Calculated energy above the bulk, layer spacing and mean nearest-neighbour distance of sheets that contain germanium

Calculated values of energy above the bulk, layer spacing and mean nearest-neighbour distance are given below for 6 sheets that contain germanium. All calculations were performed with SevenNet-l3i5+D3(BJ) in SevenNet.

| crystal | energy above the bulk (J/m²) | layer spacing (Å) | mean nearest-neighbour distance (Å) |
|---|---|---|---|
| CdGeCl6 | 0.17 | 5.73 | 2.363 |
| GeP | 0.54 | 5.81 | 2.354 |
| SiGe2P3 | 0.49 | 6.37 | 2.313 |
| GeAs | 0.50 | 6.44 | 2.467 |
| GaGeTe | 0.33 | 11.59 | 2.517 |
| GeSnBi4Te8 | 0.48 | 13.84 | 3.028 |

Where the layer spacing is larger, the mean nearest-neighbour distance is usually larger too. An exception is seen for SiGe2P3 and CdGeCl6: SiGe2P3 has the larger layer spacing of the two (6.37 Å against 5.73 Å), yet its mean nearest-neighbour distance is smaller (2.313 Å against 2.363 Å). The layer spacing ranges from 5.73 Å for CdGeCl6 to 13.84 Å for GeSnBi4Te8.